Mean nearest-neighbour distance, work function and surface energy for films that contain titanium

We calculated the mean nearest-neighbour distance, work function and surface energy of 11 films that contain titanium with PBE, using SIESTA 5.4.2. The values are collected below.

\begin{tabular}{lrrrrr}
\hline
crystal & crystal structure & film & mean nearest-neighbour distance (Å) & work function (eV) & surface energy (J/m²) \\
\hline
Ti4C3N(11-20) & R-3m & 6.1 Å & 2.012 & 3.1 & 3.458 \\
Ti2O(11-20) & CdI2 type & 7.4 Å & 2.045 & 2.5 & 2.329 \\
Hf2TiCN2(10-10) & P-3m1 & 8.3 Å & 2.086 & 3.3 & 2.822 \\
Ti2SO(010) & Imm2 & 9.2 Å & 2.148 & 3.0 & 1.740 \\
TiTaNbC3(010) & Imm2 & 6.6 Å & 2.151 & 3.4 & 1.592 \\
TiNiCu(110) & I4mm & 8.9 Å & 2.456 & 4.2 & 1.951 \\
TiSi(001) & Pnma & 10.0 Å & 2.475 & 3.8 & 2.513 \\
TiSi2(001) & Cmcm & 8.9 Å & 2.491 & 4.3 & 1.648 \\
TiCu(101) & P4/nmm & 16.6 Å & 2.586 & 3.8 & 2.393 \\
Ti2ZnPt(110) & P4mm & 9.1 Å & 2.637 & 3.8 & 1.736 \\
TiCd(100) & P4/nmm & 8.6 Å & 2.808 & 3.4 & 1.291 \\
\hline
\end{tabular}

Of all entries, TiSi2(001) reaches the largest work function with 4.3 eV, while Ti2O(11-20) stays at 2.5 eV, the smallest value listed. The mean nearest-neighbour distance mostly follows the work function. A crystal whose work function is larger usually also has a larger mean nearest-neighbour distance. TiNiCu(110) and TiCd(100) break the pattern. TiNiCu(110) has the larger work function, 4.2 eV to 3.4 eV, but its mean nearest-neighbour distance is smaller, 2.456 Å to 2.808 Å.